### Results for films that contain iridium: work function and density of states near the Fermi level

For 10 films that contain iridium, the table shows the work function and density of states near the Fermi level. These were obtained from PBE calculations in VASP.

| crystal | crystal structure | film | work function (eV) | DOS within 0.2 eV of the Fermi level (states/eV per atom) |
|---|---|---|---|---|
| Pt2Ir(001) | Immm | 16.7 Å | 5.34 | 1.786 |
| Rh5Ir(100) | – | 13 Å, Rh at the surface | 5.09 | 1.431 |
| NiCuIrRu(110) | Pmm2 | 8.7 Å | 5.10 | 1.162 |
| ZrIr3(111) | Cu3Au type | 9.2 Å | 4.74 | 1.125 |
| IrO2(100) | P4_2/mnm | 11.4 Å | 6.12 | 0.831 |
| NiPd2IrGe2(001) | P-4m2 | 6.4 Å | 4.62 | 0.693 |
| In4AuIr(11-20) | R-3m | 4.6 Å | 4.08 | 0.557 |
| PtIrSi2(010) | Pmc2_1 | 6.1 Å | 3.81 | 0.436 |
| NiIrSi2(010) | Pmc2_1 | 11.9 Å | 4.67 | 0.353 |
| Al2CuIr(110) | Cmme | 10.8 Å | 4.73 | 0.316 |

Most crystals with a higher density of states near the Fermi level also have a larger work function. The rule is not strict. Rh5Ir(100) does not fit the pattern when set beside IrO2(100). Its density of states near the Fermi level is higher (1.431 states/eV per atom against 0.831 states/eV per atom). Its work function is smaller (5.09 eV against 6.12 eV).